Here we look at 9 films that contain indium. For each one the table gives electron affinity and band gap, calculated with rSCAN using VASP. The crystal structures were relaxed beforehand with r2SCAN, a different method from the one used for these values.

| crystal | crystal structure | film | electron affinity (eV) | band gap (eV) |
|---|---|---|---|---|
| InAlSb2(11-20) | P3m1 | 6.7 Å | 4.50 | 0.736 |
| InCl(001) | Cmcm | 11.2 Å | 3.29 | 1.982 |
| InSb(110) | zinc blende | 13.8 Å | 4.03 | 0.754 |
| Al2GaInSb4(010) | Cm | 11.0 Å | 4.14 | 0.816 |
| In3SbP2(010) | Imm2 | 6.4 Å | 4.48 | 0.306 |
| GaInP2(11-20) | R3m | 8.0 Å | 3.98 | 1.619 |
| AlGaInAs3(11-20) | P3m1 | 8.2 Å | 3.97 | 1.435 |
| AlIn2Sb3(100) | I-4m2 | 6.8 Å | 4.60 | 0.319 |
| Sc5InN6(100) | C2/m | 6.8 Å | 2.76 | 1.190 |

The electron affinity is largest for AlIn2Sb3(100) (4.60 eV) and smallest for Sc5InN6(100) (2.76 eV). Sorting the rows by band gap reveals a pattern. Crystals whose band gap is larger tend to have an electron affinity that is smaller, though not in every case.

GaInP2(11-20) and Sc5InN6(100) go against this tendency. GaInP2(11-20) has the larger band gap of the two (1.619 eV and 1.190 eV), but its electron affinity of 3.98 eV is larger than that of Sc5InN6(100), which is 2.76 eV. Of the crystals in the table, 5 contain antimony. These have a mean electron affinity of 4.35 eV. The other crystals have a mean of 3.50 eV.